The following table gives the substitution energy and change in volume per atom for 9 point defects in crystals that contain silicon. Every entry is the result of a PET-OMat-S calculation performed with UPET.

| crystal | crystal structure | defect | substitution energy (eV) | change in volume (%) |
|---|---|---|---|---|
| Ge2SiN4 | R3m | In-doped, cell of 28 atoms | 2.4 | 4.1 |
| PdPt3Si2 | C222 | In-doped, cell of 24 atoms | 2.3 | 2.5 |
| NiSi2 | fluorite | Zr-doped, cell of 24 atoms | 2.2 | 5.6 |
| Ti2MoSi6 | C222 | Fe-doped, cell of 36 atoms | 1.4 | −1.1 |
| MoSiC2 | P-4m2 | Sb-doped, cell of 32 atoms | 0.9 | 1.4 |
| Ti2Si3C5 | P3m1 | V-doped, cell of 30 atoms | 0.4 | −1.1 |
| Si3Ge5Sn2 | Cm | Sb-doped, cell of 30 atoms | 0.4 | 0.4 |
| Si7Sn3 | R3m | Ga-doped, cell of 40 atoms | −0.2 | −1.1 |
| SiC | P6_3mc | N-doped, −1.6% biaxial strain in the (0001) plane, cell of 32 atoms | −1.2 | −0.3 |

On the whole, crystals with a larger change in volume per atom also have a higher substitution energy, although the rule is not without exceptions. A counterexample: Sb-doped Si3Ge5Sn2 (change in volume per atom 0.4 %, substitution energy 0.4 eV) and Fe-doped Ti2MoSi6 (change in volume per atom −1.1 %, substitution energy 1.4 eV). The change in volume per atom of Sb-doped Si3Ge5Sn2 is larger, yet its substitution energy is lower. Each defect is taken as neutral, and atoms are exchanged with the pure elements when computing its energy.